Below we give the work function and density of states near the Fermi level for 15 films that contain tantalum, as calculated with r2SCAN in GPAW. Before computing these values, we optimize the structures with PBE.

| crystal | crystal structure | film | work function (eV) | DOS within 0.2 eV of the Fermi level (states/eV per atom) |
|---|---|---|---|---|
| ZrTa2C3(010) | Pmmn | 6.8 Å | 3.39 | 0.242 |
| TaN(10-10) | P-62m | 15.1 Å | 3.74 | 0.301 |
| Ta3Nb2C5(001) | – | 11 Å, Nb at the surface | 3.54 | 0.314 |
| TaC(001) | – | 11 Å, Ta at the surface | 3.55 | 0.323 |
| TaNbSe3(010) | P2_1/m | 6.9 Å | 4.92 | 0.453 |
| Sr2LaTaAs4(100) | C2/m | 7.1 Å | 1.91 | 0.506 |
| TaSi2(0001) | P6_422 | 4.4 Å | 4.34 | 0.542 |
| TaAl(010) | Cmmm | 10.5 Å | 4.08 | 0.555 |
| Ta2N(10-10) | CdI2 type | 10.8 Å | 4.11 | 0.563 |
| TaW(110) | CsCl type | 11.5 Å | 4.84 | 0.776 |
| Ta2Si(101) | I4/mcm | 5.9 Å | 3.91 | 0.813 |
| TiTaSi2(11-20) | R-3m | 5.4 Å | 4.51 | 0.813 |
| Ta2W7(001) | – | 14 Å, Ta at the surface | 4.15 | 0.814 |
| TaVP2(010) | Imm2 | 4.9 Å | 4.79 | 0.838 |
| TiTa(0001) | – | 9 Å, Ta at the surface | 4.99 | 1.687 |

A higher density of states near the Fermi level mostly goes with a larger work function in this set. Compared with TaNbSe3(010), Ta2Si(101) has a higher density of states near the Fermi level (0.813 states/eV per atom against 0.453 states/eV per atom), yet a smaller work function (3.91 eV against 4.92 eV), contrary to the trend.